Crystals of four elements and their density, volume per atom and minimum direct gap

LDA calculations performed in VASP provide the density, volume per atom and minimum direct gap of the 13 crystals of four elements collected here.

```
crystal,structure,density (g/cm³),volume per atom (Å³),minimum direct gap (eV)
Ga4In4Se7S,P3m1,5.5,25.155,0.386
Cs2SnPbI6,P4/m,5.1,44.084,0.568
Y2Ni2SiTe,R3m,6.6,18.830,0.719
ZnAg2GeS4,I-4,4.9,20.232,0.835
SrGaSiH,P3m1,4.4,17.495,1.148
VCdAsO6,P-1,5.5,11.287,1.404
Mg2Cd2SeS3,Pmm2,3.9,23.774,1.592
ScAl2BN4,P3m1,3.4,10.053,1.951
Sr2TaBiO6,R-3,7.6,14.368,2.232
ZrSnPb2O6,P4/mmm,8.8,13.572,2.388
Sr2ZnWO6,P2_1/c,7.2,12.078,3.067
MgCdW2O8,P2,7.6,11.441,3.104
La2ScNbO7,Ama2,6.1,13.122,3.423
```

A larger volume per atom is, for most entries, accompanied by a smaller minimum direct gap. Compared with VCdAsO6, ZrSnPb2O6 combines a larger volume per atom (13.572 Å³ versus 11.287 Å³) with a larger minimum direct gap (2.388 eV versus 1.404 eV), contrary to the tendency stated above. The 6 crystals that contain oxygen have a mean minimum direct gap of 2.603 eV, compared with 1.028 eV for the others.